Crystals that contain magnesium: Fermi velocity and longitudinal speed of sound

Using VASP 6.6.1 and the r2SCAN method, we computed the Fermi velocity and longitudinal speed of sound for 7 crystals that contain magnesium, and the table gathers them in one place.

| crystal | structure | mean Fermi velocity (×10⁵ m/s) | longitudinal speed of sound (km/s) |
|---|---|---|---|
| LaMg | CsCl type | 3.471 | 3.83 |
| La3Mg | Cu3Au type | 3.772 | 3.23 |
| MgNi2Sb | Heusler | 6.552 | 5.00 |
| MgCd | Pmma | 10.029 | 3.93 |
| MgAl | P4/mmm | 12.073 | 6.99 |
| MgGa3 | Cu3Au type | 12.719 | 3.70 |
| MgCd | R-3m | 12.800 | 3.62 |

The highest longitudinal speed of sound belongs to MgAl (6.99 km/s), while La3Mg has the lowest (3.23 km/s). Among these crystals, no consistent link between the longitudinal speed of sound and the Fermi velocity stands out.